The table below lists the transverse speed of sound, elastic constant C44 and density of 11 crystals that contain zinc, which I calculated with PET-OMAD-S in UPET.

| crystal | transverse speed of sound (km/s) | C44 (GPa) | density (g/cm³) |
|---|---|---|---|
| Li6ZnCu (P-6m2) | 2.192 | 9 | 2.275 |
| ZnBe5 (P6/mmm) | 5.147 | 84 | 3.321 |
| Mg3ZnSi2O8 (R-3m) | 4.878 | 92 | 4.025 |
| Zn2CdTeSe2 (P3m1) | 1.913 | 18 | 5.606 |
| Zn2Cd4Te3Se3 (P3m1) | 1.686 | 14 | 5.705 |
| SrZn2N2 (P-3m1) | 3.638 | 87 | 6.217 |
| ZnGeO3 (R-3) | 2.927 | 24 | 6.231 |
| Zn4HgTe5 (R3m) | 1.756 | 17 | 6.240 |
| Zn2GaIn3O8 (R-3m) | 3.095 | 59 | 6.575 |
| ZnPtGe2 (P-3m1) | 1.162 | 19 | 9.547 |
| HfZnCu2 (Heusler) | 1.818 | 57 | 10.911 |

Sorting the table by transverse speed of sound puts most crystals in a similar order by elastic constant C44, so a higher transverse speed of sound usually means a higher elastic constant C44. I find that Li6ZnCu and ZnPtGe2 break the tendency. Li6ZnCu has the higher transverse speed of sound (2.192 km/s to 1.162 km/s), while its elastic constant C44, 9 GPa, is lower than that of ZnPtGe2, 19 GPa. The 3 crystals that contain tellurium have a mean elastic constant C44 of 16 GPa. For the others the mean is 54 GPa. The elastic constant C44 ranges from 9 GPa for Li6ZnCu to 92 GPa for Mg3ZnSi2O8.